The table lists formation energy, mean nearest-neighbour distance and density for 11 crystals of space group Cm, calculated with SevenNet-0 in SevenNet. Unlike the other columns, the mean atomic mass follows from the formula alone.

| crystal | mean atomic mass (u) | formation energy (eV/atom) | mean nearest-neighbour distance (Å) | density (g/cm³) |
|---|---|---|---|---|
| Al3GaAsP3 | 39.81 | −0.557 | 2.3898 | 3.07 |
| AlIn2Sb3 | 103.65 | −0.130 | 2.7866 | 5.00 |
| Si5Ge7 | 54.07 | −0.017 | 2.4074 | 4.06 |
| In4As3P | 89.38 | −0.224 | 2.6241 | 5.18 |
| K3TaNb2O9 | 41.87 | −2.552 | 2.1002 | 5.16 |
| ZnGeO3 | 37.20 | −1.454 | 1.8515 | 5.38 |
| ScAl2GaSiO8 | 24.98 | −2.720 | 1.8337 | 3.91 |
| Al5Cu4Ag | 49.70 | −0.181 | 2.4895 | 5.58 |
| Sc2Nb2AgAu | 96.76 | −0.213 | 2.9334 | 8.25 |
| Mg2TeS | 52.07 | −1.111 | 2.5517 | 3.06 |
| YScB2N4 | 26.44 | −1.056 | 1.6595 | 3.57 |

Crystals whose mean nearest-neighbour distance is larger tend to have a higher mean atomic mass as well. Compared with K3TaNb2O9, Al3GaAsP3 has a larger mean nearest-neighbour distance (2.3898 Å, 2.1002 Å) and still a lower mean atomic mass (39.81 u, 41.87 u). Of all entries, Sc2Nb2AgAu has the largest mean nearest-neighbour distance, at 2.9334 Å, and YScB2N4 the smallest, at 1.6595 Å.